### Crystals of space group P4/nmm: longitudinal speed of sound and bulk modulus

I ran PBEsol calculations in the unnamed code on 9 crystals of space group P4/nmm, and the table below collects their longitudinal speed of sound and bulk modulus.

```
crystal	longitudinal speed of sound (km/s)	bulk modulus (GPa)
NbMo	5.982	229.57
ZrTiCu	5.157	120.96
YMnC	5.474	110.05
WO3	6.628	174.60
LaAuSb2	3.555	74.81
TaSeN	5.070	197.08
TiInN2	7.336	210.63
NaMnP	5.057	49.69
ZrSiS	7.279	141.30
```

Crystals with a higher bulk modulus mostly have a higher longitudinal speed of sound as well, though not in every case. NbMo and ZrSiS do not fit the tendency. With 229.57 GPa against 141.30 GPa, NbMo has the higher bulk modulus, while its longitudinal speed of sound of 5.982 km/s is lower than the 7.279 km/s of ZrSiS.